Here 19 crystals of three elements are compared by their band gap, elastic constant C13 and formation energy, each value calculated with PBEsol as implemented in VASP.

| crystal | structure | band gap (eV) | C13 (GPa) | formation energy (eV/atom) |
|---|---|---|---|---|
| Hg4Se3S | P3m1 | 0.000 | 38 | −0.1822 |
| V2MnCo | P4/mmm | 0.000 | 173 | −0.2002 |
| GaIn2As3 | I-4m2 | 0.000 | 46 | −0.2151 |
| TiRu2Mo | P4/mmm | 0.000 | 216 | −0.2662 |
| AuPd2Sn | P4/mmm | 0.000 | 155 | −0.3900 |
| CdPb3Se4 | R-3m | 0.325 | 46 | −0.5170 |
| Cd6SeS5 | P-3m1 | 0.000 | 61 | −0.5208 |
| Zn4HgS5 | R3m | 0.870 | 48 | −0.6628 |
| Sr2CaBi2 | P-3m1 | 0.147 | 20 | −0.8713 |
| HfTi3B8 | P6/mmm | 0.000 | 117 | −1.0973 |
| Hf2AlN | P6_3/mmc | 0.000 | 105 | −1.2134 |
| Ba2SbI | P3m1 | 1.423 | 16 | −1.3904 |
| Hf4CN2 | I4/mmm | 0.000 | 124 | −1.4551 |
| KClF2 | R-3m | 3.312 | 19 | −1.7093 |
| Ti2N2O | I4/mmm | 0.546 | 137 | −2.0618 |
| ZrCO4 | I4_1/amd | 4.192 | 162 | −2.4026 |
| YInO3 | R32 | 2.599 | 111 | −2.6272 |
| SrCdF4 | P4/nmm | 3.690 | 59 | −3.0493 |
| ScAlO3 | R3c | 4.705 | 100 | −3.3585 |

At the top of the range stands TiRu2Mo, with an elastic constant C13 of 216 GPa. At the bottom stands Ba2SbI, with 16 GPa. Comparing band gap with elastic constant C13 row by row, no consistent pattern appears. If only the 3 crystals that contain titanium are taken, the mean elastic constant C13 is 157 GPa. Without them it is 80 GPa.